## Crystals of space group P3m1: net spin moments per atom

Here are net spin moments per atom for 8 crystals of space group P3m1. The calculations used PBE and were carried out in CP2K 2026.2. The crystal structures were relaxed with PBE+D3(BJ) before these calculations. The mean atomic mass is not a result of the calculations. It follows from the formula.

```
crystal     mean atomic mass (u)  net moment per atom (μB)
VSn4SeS9                      60                      0.07
V2Se3S                        62                      0.28
Ti3V2Se8S2                    63                      0.06
Zr3V2Se8S2                    71                      0.14
ReMo3Se3S5                    73                      0.05
ReW3Se2S6                     91                      0.04
Nb3VTe4Se4                    96                      0.07
Re2Te3Se                     139                      0.17
```

In this table, mean atomic mass and net spin moment per atom show no clear relation. V2Se3S and Ti3V2Se8S2 are close in mean atomic mass (62 u and 63 u). They are far apart in net spin moment per atom (0.28 μB and 0.06 μB). Some crystals in this set exist only on paper. Calculations of this kind cannot tell which ones can be made.